The table below lists the band gap and mean nearest-neighbour distance of 8 crystals of space group C2/m that contain silicon, calculated with PBE in SIESTA.

```
crystal     band gap (eV)  mean nearest-neighbour distance (Å)
ZrTaCo4Si4          0.000                                 2.35
TiWSi4              0.000                                 2.64
VWSi4               0.000                                 2.58
WMoSi4              0.000                                 2.62
Hf3SiO8             2.649                                 1.93
ScInSi2O7           3.201                                 1.74
Co3NiSi8            0.000                                 2.32
CoNi3Si8            0.000                                 2.33
```

On the whole, the mean nearest-neighbour distance runs against the band gap: where the band gap is larger, the mean nearest-neighbour distance is usually smaller. The largest mean nearest-neighbour distance in the table belongs to TiWSi4 (2.64 Å), and the smallest to ScInSi2O7 (1.74 Å).